Films that contain gallium and their ionisation energy and surface energy

The ionisation energy and surface energy of 10 films that contain gallium were computed with LDA in CP2K 2026.2. The table collects the results.

```
crystal           crystal structure    film  ionisation energy (eV)  surface energy (J/m²)
AlGaO3(001)                    C2/m  11.1 Å                    7.01                   1.57
GaN(110)                zinc blende  11.3 Å                    6.06                   2.15
Ga2AsP(11-20)                  P3m1   3.9 Å                    5.74                   0.68
GaP(110)                zinc blende   7.8 Å                    5.46                   1.00
AlGaCu2O4(10-10)              P-3m1   5.0 Å                    5.30                   1.04
GaTlAsP(11-20)                  R3m   6.2 Å                    5.18                   0.68
GaInP2(11-20)                   R3m   4.0 Å                    5.06                   0.77
GaInSb2(11-20)                 P3m1   6.7 Å                    5.04                   0.50
AlGaSbAs(11-20)                 R3m   8.3 Å                    5.01                   0.72
Ga2BSb2As(100)                 Imm2   7.9 Å                    4.57                   0.58
```

There is a tendency for the ionisation energy to increase with the surface energy. The tendency does not hold for GaInP2(11-20) and Ga2AsP(11-20). Although the surface energy of GaInP2(11-20) is higher (0.77 J/m² against 0.68 J/m²), its ionisation energy is lower (5.06 eV against 5.74 eV). The mean surface energy is 0.60 J/m² over the 3 crystals that contain antimony and 1.13 J/m² over the remaining ones. At 2.15 J/m², the surface energy of GaN(110) is the highest in the set. The surface energy of GaInSb2(11-20) is the lowest, at 0.50 J/m².